# Band gaps across crystals of two elements

For 10 crystals of two elements, the table gives the band gaps as HSEsol calculations in VASP yield them. The structures we use had previously been relaxed with a different method, PBE+D3(BJ). We derive the mean atomic mass from the formula rather than from the calculations.

```
crystal    structure  mean atomic mass (u)  band gap (eV)
TiTe2      CdI2 type                   101          0.000
ZrTe2      CdI2 type                   115          0.000
HfTe2      CdI2 type                   145          0.000
HgS      zinc blende                   116          0.290
ZrSe2      CdI2 type                    83          0.586
MoSe2            R3m                    85          1.191
Bi2Se3          Pnma                   131          1.341
CuCl        I4_1/amd                    49          2.664
VBr2       CdI2 type                    70          3.562
NiCl2           R-3m                    43          3.834
```

The band gap and the mean atomic mass mostly move in opposite directions in this table. One exception involves Bi2Se3 and TiTe2. Although Bi2Se3 has the larger band gap, with 1.341 eV against 0.000 eV, its mean atomic mass of 131 u is higher than that of TiTe2, 101 u. The 3 crystals that contain tellurium have a mean band gap of 0.000 eV, the others one of 1.924 eV.